Formation energy, minimum optical phonon frequency, maximum zone-centre phonon frequency without LO shift and volume per atom of crystals that contain oxygen from calculation

Calculations with PBE in SIESTA 5.4.2 supply the formation energy, minimum optical phonon frequency, maximum zone-centre phonon frequency without LO shift and volume per atom of the 6 crystals that contain oxygen gathered in the following table.

```
crystal     structure  formation energy (eV/atom)  min. optical phonon at Γ (cm⁻¹)  max. phonon at Γ, no LO shift (cm⁻¹)  volume per atom (Å³)
Au2PdPbO4       I-4m2                     −0.1484                             32.9                                447.77                  14.6
ZnSnO2            R3m                     −1.1991                             42.1                                485.71                  15.6
Sr2Ca2Sb2O       Imm2                     −1.6946                             62.5                                345.02                  28.8
CaZr2SnO6      P4/mmm                     −2.8177                           −169.1                                765.01                  14.4
La4SeSO4         P2/m                     −3.1973                             88.3                                458.69                  20.6
Y2ZrO5           C2/c                     −3.5684                             94.1                                679.42                  14.5
```

In general, a higher formation energy goes with a lower minimum optical phonon frequency, though not in every case. An exception appears with ZnSnO2 and CaZr2SnO6. Although ZnSnO2 has the higher formation energy (−1.1991 eV/atom against −2.8177 eV/atom), its minimum optical phonon frequency of 42.1 cm⁻¹ is higher than the −169.1 cm⁻¹ of CaZr2SnO6. Across the table, the formation energy is highest for Au2PdPbO4 (−0.1484 eV/atom) and lowest for Y2ZrO5 (−3.5684 eV/atom). In the table of phonon frequencies, negative entries stand for imaginary frequencies, and an imaginary frequency indicates that the structure is not stable in this form.